Computed maximum atomic spin moments of crystals that contain ruthenium

For 18 crystals that contain ruthenium we calculated the maximum atomic spin moments with PBE in VASP, and the table collects the results. Keep in mind that the mean atomic mass comes from the formula, not from the calculations.

```
crystal            structure  max. spin moment of an atom (μB)  mean atomic mass (u)
Zr3FeRu               P6_3/m                              0.00                    86
RuBC                   P-6m2                              0.83                    41
Ta3MnRu4C2            P4/mbm                              0.00                   103
BaRu2SnO6               Imm2                              0.81                    55
PdRuOs4                 Cmme                              0.64                   161
CuAuPtRu                Pmm2                              0.51                   139
RhRu               CsCl type                              0.48                   102
BaCaRu2O6               Amm2                              1.28                    48
NiRu                    Cmmm                              0.09                    80
SrRuS3      cubic perovskite                              1.59                    57
CrRuB                   Pmma                              1.35                    55
Ba2TiRuO6              Fm-3m                              1.35                    52
Hf2V3Ru             P6_3/mmc                              0.00                   102
BaSrRu2O6              I-42m                              1.28                    52
La2CoRuO6             P2_1/c                              2.52                    53
Hf9NiRu4            P6_3/mmc                              0.00                   148
LuAg2RuO4               C2/m                              0.76                    69
Co3RuSiGe                 Pm                              0.62                    63
```

As a rough pattern, crystals with a higher mean atomic mass tend to have a smaller maximum atomic spin moment, though not every pair follows it. Not every pair fits. For PdRuOs4 the mean atomic mass is 161 u and for Zr3FeRu it is 86 u, so PdRuOs4 is ahead there. Its maximum atomic spin moment, however, is larger: 0.64 μB for PdRuOs4, 0.00 μB for Zr3FeRu. Calculations like these do not tell us whether all of these crystals can be made, and some exist only on paper.